For 20 sheets that contain tellurium, we calculated the mean nearest-neighbour distance and work function with PBEsol, using GPAW. The results are collected in the table that follows.

```
crystal	mean nearest-neighbour distance (Å)	work function (eV)
Nb2SnTe6	2.8192	4.730
NbW3Te6S2	2.5583	4.946
Ga2GeTe4	2.7586	4.883
GaSbTe3	2.8685	4.947
NbW3Te8	2.7167	4.791
MnFeTe2	2.5469	4.386
Zr3TiP2Te4	2.6605	5.075
ZrTeSe	2.7349	4.971
Ta2TeS3	2.5018	5.434
NbW3Te4Se4	2.5900	4.989
HfTe2	2.8614	4.773
ReTeSe	2.5589	4.133
LaCeTe6	3.1447	4.745
FeTe	2.5304	4.239
Ta2SiTe2	2.6291	4.499
Zr2TeSe2S	2.6365	5.061
TaAlTe2Se2	2.6099	4.721
NbW3Te2Se4S2	2.5000	5.297
ZrHfTi2TeSe7	2.5869	5.231
P2TeC2	1.9826	5.176
```

No crystal here exceeds LaCeTe6 in mean nearest-neighbour distance, which reaches 3.1447 Å, and none falls below P2TeC2, at 1.9826 Å. There is no evident pattern connecting the mean nearest-neighbour distance with the work function among these crystals. ReTeSe and ZrHfTi2TeSe7 are a near match in mean nearest-neighbour distance (2.5589 Å and 2.5869 Å) but not in work function, which is 4.133 eV for ReTeSe and 5.231 eV for ZrHfTi2TeSe7.